# Data on films that contain cadmium: mean nearest-neighbour distance and surface energy

This table collects the calculated mean nearest-neighbour distance and surface energy of 15 films that contain cadmium. All values come from MACE-MPA-0 calculations carried out in MACE.

| crystal | crystal structure | film | mean nearest-neighbour distance (Å) | surface energy (J/m²) |
|---|---|---|---|---|
| Mg2ZnCdO4(010) | Cm | 5.1 Å | 1.96 | 1.026 |
| Zn3CdO4(11-20) | P3m1 | 8.2 Å | 1.98 | 0.715 |
| MgZn4CdO6(010) | Cm | 15.1 Å | 1.99 | 0.848 |
| Zn2CdHg3Se3S3(10-10) | P31m | 12.4 Å | 2.46 | 0.179 |
| Mg2CdSeS2(010) | Cmc2_1 | 10.7 Å | 2.46 | 0.413 |
| Zn2CdSe3(010) | Imm2 | 12.5 Å | 2.49 | 0.304 |
| ZnCd2TeSe2(11-20) | P3m1 | 4.4 Å | 2.55 | 0.197 |
| CdPbTeS(11-20) | R3m | 6.3 Å | 2.69 | 0.156 |
| ZnCdTe2(11-20) | R3m | 9.0 Å | 2.70 | 0.152 |
| Cd3TeS2(11-20) | P-3m1 | 6.0 Å | 2.75 | 0.437 |
| CdRh2Pb3(110) | Fmm2 | 10.0 Å | 2.79 | 0.647 |
| Al2Cd(100) | Immm | 7.2 Å | 2.79 | 0.651 |
| CdSn2Te2Se(010) | P2_1/m | 4.4 Å | 2.83 | 0.083 |
| La2CdSi(010) | Amm2 | 4.5 Å | 2.89 | 0.744 |
| Hf2Cd(001) | I4/mmm | 6.9 Å | 3.03 | 2.446 |

- The surface energy ranges from 0.083 J/m² for CdSn2Te2Se(010) to 2.446 J/m² for Hf2Cd(001).
- Judged from this table, surface energy and mean nearest-neighbour distance are not related in any obvious manner.
- Taking the 5 crystals that contain tellurium separately gives a mean surface energy of 0.205 J/m², while the remaining crystals average 0.797 J/m².